Listed below are the ionisation energy and net spin moment per atom of 7 films that contain oxygen, as calculated with PBEsol in VASP 6.6.1.

```
crystal,crystal structure,film,ionisation energy (eV),net moment per atom (μB)
HfVO4(001),P2_1,9.9 Å,2.8,0.167
TiNiO3(0001),R-3,9.0 Å,7.0,0.400
CoAs2O6(11-20),P-31m,4.8 Å,6.3,0.333
TaCrO4(100),Pmn2_1,7.6 Å,5.3,0.500
V2Mn2O7(110),C2/m,15.0 Å,5.2,0.909
TaVO4(100),I-4m2,3.9 Å,4.6,0.333
VSnO4(100),Cmmm,6.5 Å,6.6,0.167
```

For these crystals, the net spin moment per atom and the ionisation energy appear to be unrelated.